Computed volume per atom, maximum zone-centre phonon frequency without LO shift and shear modulus across crystals that contain yttrium

The table lists the volume per atom, maximum zone-centre phonon frequency without LO shift and shear modulus of 14 crystals that contain yttrium, calculated with SevenNet-l3i5 in SevenNet. The mean atomic mass is fixed by the formula and does not depend on the calculations.

```
crystal,volume per atom (Å³),mean atomic mass (u),"max. phonon at Γ, no LO shift (cm⁻¹)",shear modulus (GPa)
YTaPb2S6 (C2/m),24.74,87.66,408.7,19.5
YAs (rock salt),24.88,81.91,156.5,39.9
Y4SbClO4 (C2/m),19.11,57.68,494.4,24.1
YN (rock salt),14.90,51.46,228.7,106.0
YVSi2 (Pmc2_1),17.91,49.00,423.3,42.1
YScInN3 (Imm2),13.19,48.45,525.3,87.9
Y6ScGaN8 (C2/m),13.81,47.51,577.7,92.4
Y3TiN4 (Pm-3m),13.61,46.33,465.4,109.1
YScGaN3 (Cm),14.37,40.93,648.6,46.8
La2YAl3O9 (P-3m1),10.82,39.44,762.4,96.9
NaYZr2O6 (Pmm2),15.43,39.03,734.5,14.8
YSc4InN6 (C2),12.38,38.97,601.9,108.7
Y2ScAlN4 (I4/mmm),12.81,38.22,620.8,110.4
YAl2GaN4 (P-42m),12.87,33.58,696.4,52.8
```

Where the shear modulus is higher, the volume per atom is mostly smaller. Compare YN with YAl2GaN4: the shear modulus is 106.0 GPa against 52.8 GPa, so higher for YN, while the volume per atom of YN is larger, 14.90 Å³ against 12.87 Å³. Similarly, YAs has a higher shear modulus than NaYZr2O6, at 39.9 GPa compared with 14.8 GPa, while its volume per atom is larger, at 24.88 Å³ compared with 15.43 Å³. The highest shear modulus belongs to Y2ScAlN4 and the lowest shear modulus to NaYZr2O6.